The table below lists the density and mean nearest-neighbour distance of 13 crystals of three elements, which I calculated with SevenNet-l3i5 in SevenNet. The mean atomic mass in the table is not a result of the calculations but follows directly from the chemical formula.

| crystal | density (g/cm³) | mean nearest-neighbour distance (Å) | mean atomic mass (u) |
|---|---|---|---|
| LaGaGe (I4_1md) | 6.59 | 2.77 | 93.8 |
| AuReO4 (I4_1/a) | 8.12 | 1.88 | 74.5 |
| Al2GaBi3 (Imm2) | 6.15 | 2.79 | 125.1 |
| LaAsO4 (Cmc2_1) | 5.98 | 1.91 | 46.3 |
| LiAlSi (half-Heusler) | 1.97 | 2.57 | 20.7 |
| Co6PdIr (Pmm2) | 11.10 | 2.49 | 81.5 |
| VSeO5 (Pnma) | 3.37 | 1.70 | 30.0 |
| FeCoGe2 (P2_1) | 8.56 | 2.35 | 65.0 |
| EuGaO3 (C2/m) | 6.19 | 2.00 | 53.9 |
| Nb6P5C (P2/m) | 6.37 | 2.37 | 60.4 |
| Ti2SiN (R3m) | 4.57 | 2.23 | 34.5 |
| CaMnPb2 (I4/mmm) | 7.90 | 3.10 | 127.4 |
| MnAlO3 (P-1) | 4.41 | 1.89 | 26.0 |

The density ranges from 1.97 g/cm³ for LiAlSi to 11.10 g/cm³ for Co6PdIr. Looking at the mean atomic masses and densities together, a higher mean atomic mass is mostly accompanied by a higher density. This does not hold for Al2GaBi3 and FeCoGe2. Although the mean atomic mass of Al2GaBi3 is higher (125.1 u compared with 65.0 u), its density of 6.15 g/cm³ is lower than the 8.56 g/cm³ of FeCoGe2. I attribute the lower density of Al2GaBi3 to the space its atoms occupy. Its volume per atom is 33.75 Å³, while that of FeCoGe2 is 12.61 Å³, and this difference more than offsets the higher mean atomic mass of Al2GaBi3. A similar departure occurs for CaMnPb2 relative to Co6PdIr: the mean atomic mass is higher for CaMnPb2 (127.4 u versus 81.5 u), but the density is lower for CaMnPb2 (7.90 g/cm³ versus 11.10 g/cm³). Although the atoms of CaMnPb2 are heavier on average, it is the less dense of the two because they take up more room: 26.77 Å³ per atom against 12.20 Å³ for Co6PdIr. Separating the 3 crystals that contain aluminium from the rest gives mean densities of 4.18 g/cm³ and 6.88 g/cm³, respectively.